Below are 15 crystals of space group R3m that contain chlorine. For each, the density and band gap were calculated. The calculations used PBEsol in GPAW 26.7.0.

```
crystal,density (g/cm³),band gap (eV)
Na2TeBr3Cl3,3.1,2.002
YZrHCl,4.7,0.000
Au2BiCl,10.1,0.000
NaAgBrCl,4.5,2.103
CsYBr2Cl2,3.8,4.008
LiAgCl2,3.4,2.192
ZnCdNCl,5.3,0.000
InAgAsCl,5.1,0.188
Cd2BiCl,5.8,0.000
Au2SbCl,9.0,0.000
GeSnPCl,4.7,0.000
ZnCdAsCl,4.7,0.000
Cs2HfI3Cl3,4.5,2.443
AlCuAsCl,3.9,0.982
Rb2TeBr3Cl3,3.7,2.119
```

Where the band gap is larger, the density is mostly lower. Cs2HfI3Cl3 is an exception. Its band gap is larger than that of Na2TeBr3Cl3, 2.443 eV against 2.002 eV. Yet its density is higher, 4.5 g/cm³ against 3.1 g/cm³. The tendency fails for CsYBr2Cl2 and LiAgCl2 too. With 4.008 eV against 2.192 eV, CsYBr2Cl2 has the larger band gap. Its density, 3.8 g/cm³, is higher than the 3.4 g/cm³ found for LiAgCl2. For Au2BiCl, the density is 10.1 g/cm³. No other crystal here reaches that. At the other end stands Na2TeBr3Cl3, with 3.1 g/cm³. Split the table in two. The 4 crystals that contain bromine average 3.8 g/cm³ in density. The others average 5.6 g/cm³. Not every crystal here is known to be makeable. Some exist only on paper. Calculations like these cannot settle that.